Substitution energy, change in volume per atom and distance to the site's neighbours of nitrogen-doped crystals

The data set covers 8 nitrogen-doped crystals. For each of them the table gives the substitution energy, change in volume per atom and distance to the site's neighbours, calculated with PET-OMat-S+D3(BJ) in UPET.

```
crystal,crystal structure,defect,substitution energy (eV),change in volume (%),mean distance to neighbours (Å)
Ti2CO2,I-4m2,"N-doped, cell of 25 atoms",-2.7,-0.77,2.02
GaInSbP,P3m1,"N-doped, cell of 32 atoms",1.0,-3.13,2.21
HfS2,CdI2 type,"N-doped, cell of 27 atoms",1.3,-0.87,2.05
Mo2TeSe3,P3m1,"N-doped, −1.5% biaxial strain in the (0001) plane, cell of 24 atoms",1.4,-0.45,1.99
W4Se3S5,P3m1,"N-doped, cell of 36 atoms",1.9,-0.83,2.04
Mg4Te2SeS,Amm2,"N-doped, cell of 32 atoms",2.4,-3.17,2.04
ZrSnS4,P3m1,"N-doped, cell of 36 atoms",2.8,-1.00,2.20
PtSnSe2S2,P3m1,"N-doped, cell of 24 atoms",3.6,-2.14,2.19
```

The distance to the site's neighbours ranges from 1.99 Å for N-doped Mo2TeSe3 up to 2.21 Å for N-doped GaInSbP. Most crystals with a larger distance to the site's neighbours come out with a smaller change in volume per atom. N-doped ZrSnS4 has a larger distance to the site's neighbours than N-doped Mg4Te2SeS (2.20 Å against 2.04 Å), yet its change in volume per atom is larger (−1.00 % against −3.17 %). These are neutral defects. Any atom added or removed is taken from or given to the pure element.